For 6 crystals that contain antimony we calculated the electronic permittivity, static permittivity and effective electron mass with PBEsol in VASP 6.6.1. The values are set out in the following table.

```
crystal                electronic relative permittivity  static relative permittivity  electron mass (mₑ)
CdSb2O6 (P-31m)                                    4.26                          10.8                 0.2
Ba2AlSbO6 (Fm-3m)                                  4.54                          17.0                 0.2
ZrIrSb (half-Heusler)                             15.89                          22.0                 0.4
SrBiSbO6 (P312)                                    4.01                          10.4                 0.4
B3SbO6 (C2)                                        3.46                           8.9                 0.9
Lu2InSbO6 (R3)                                     5.38                          45.3                 1.5
```

Comparing effective electron mass with static permittivity across the table shows no obvious pattern.

The calculations do not indicate which of these crystals can be made. Some have so far been described only on paper.